Substitution energy and change in volume per atom for a set of bismuth-doped crystals

Below are calculated values of the substitution energy and change in volume per atom for 7 bismuth-doped crystals. The method is MACE-MPA-0, and the program is MACE 0.3.16.

```
crystal  crystal structure                      defect  substitution energy (eV)  change in volume (%)
CdSnP2                 R3m  Bi-doped, cell of 28 atoms                      0.53                   1.5
Si7Ge                 Amm2  Bi-doped, cell of 32 atoms                      1.32                   1.8
BeTe           zinc blende  Bi-doped, cell of 32 atoms                      2.26                   0.2
ZnS                 P6_3mc  Bi-doped, cell of 32 atoms                      2.50                   2.8
GeO2                P3_121  Bi-doped, cell of 27 atoms                      2.78                   8.1
VSi2                P6_422  Bi-doped, cell of 27 atoms                      3.81                   3.4
SiGeO4            P2_12_12  Bi-doped, cell of 24 atoms                      4.22                   7.0
```

At the top of the range in change in volume per atom stands Bi-doped GeO2, with 8.1 %. At the bottom stands Bi-doped BeTe, with 0.2 %. The table shows a link between the two properties. A higher substitution energy mostly comes with a larger change in volume per atom. Compare Bi-doped BeTe with Bi-doped CdSnP2. The substitution energy is higher for Bi-doped BeTe (2.26 eV) than for Bi-doped CdSnP2 (0.53 eV). Still, the change in volume per atom of Bi-doped BeTe is smaller, at 0.2 % against 1.5 %.

Each defect is neutral. Its energy is given for atoms exchanged with the pure elements.